**Calculated density, mean nearest-neighbour distance and formation energy for crystals of three elements**

This table holds calculated density, mean nearest-neighbour distance and formation energy for 11 crystals of three elements. The method is PBEsol, and the program is Quantum ESPRESSO. The mean atomic mass is read off the formula. It is not an output of the calculations.

```
crystal	mean atomic mass (u)	density (g/cm³)	mean nearest-neighbour distance (Å)	formation energy (eV/atom)
Cu2AgSn (Amm2)	88.42	9.54	2.685	0.03
Ba3PbF8 (Pm-3m)	64.26	5.65	2.605	-3.50
CaZn3Cu2 (Cmmm)	60.55	6.41	2.593	-0.21
Al4Ni3Pt (P4/mmm)	59.89	8.03	2.506	-0.72
Al2TeC (P-4m2)	48.39	4.31	2.179	-0.02
HfTi4N5 (Immm)	44.00	7.48	2.111	-1.94
Co7NiSi8 (R3)	43.49	6.83	2.301	-0.69
NbVC2 (R-3m)	41.97	7.05	2.125	-0.54
Na4IrO4 (I4/m)	38.69	4.88	2.083	-1.23
Al4NiCu (C2/m)	38.36	4.67	2.593	-0.21
MgNiO2 (R-3m)	28.75	5.24	2.089	-1.67
```

Crystals with a higher mean atomic mass mostly have a larger mean nearest-neighbour distance too. HfTi4N5 and Al4NiCu go against this. HfTi4N5 has the higher mean atomic mass, 44.00 u to 38.36 u, while its mean nearest-neighbour distance of 2.111 Å is smaller than the 2.593 Å of Al4NiCu.